We calculated the degree of spin polarisation near the Fermi level, Fermi velocity and net spin moment per atom of 7 crystals that contain nickel with LDA, using FLEUR, and collected the results in the table below. Before these calculations, all structures were relaxed with PBEsol. We list the mean atomic mass for reference. It is taken from the formula rather than computed.

| crystal | structure | mean atomic mass (u) | degree of spin polarisation (%) | mean Fermi velocity (×10⁵ m/s) | net moment per atom (μB) |
|---|---|---|---|---|---|
| NiRh | R-3m | 80.8 | 5.44 | 2.94 | 0.09 |
| Ni3Au | Cu3Au type | 93.3 | 75.00 | 2.14 | 0.39 |
| CoNiCu2 | R-3m | 61.2 | 51.28 | 2.85 | 0.39 |
| CoNi3 | R-3m | 58.8 | 72.00 | 2.86 | 0.84 |
| FeNiAu2 | P4/mmm | 127.1 | 76.20 | 2.01 | 0.88 |
| Co2NiCu | P4/mmm | 60.0 | 72.80 | 2.41 | 0.94 |
| MnCoNi2 | P2/m | 57.8 | 5.76 | 2.17 | 1.01 |

Looking at the Fermi velocity, NiRh comes out on top with 2.94 ×10⁵ m/s, and FeNiAu2 comes last with 2.01 ×10⁵ m/s. On the whole, the degree of spin polarisation near the Fermi level goes down as the Fermi velocity goes up: where the Fermi velocity is higher, the degree of spin polarisation near the Fermi level is mostly lower. The trend does not hold for CoNi3 and MnCoNi2. The Fermi velocity is 2.86 ×10⁵ m/s for CoNi3 and 2.17 ×10⁵ m/s for MnCoNi2, while the degree of spin polarisation near the Fermi level is 72.00 % for CoNi3, which is higher than the 5.76 % of MnCoNi2.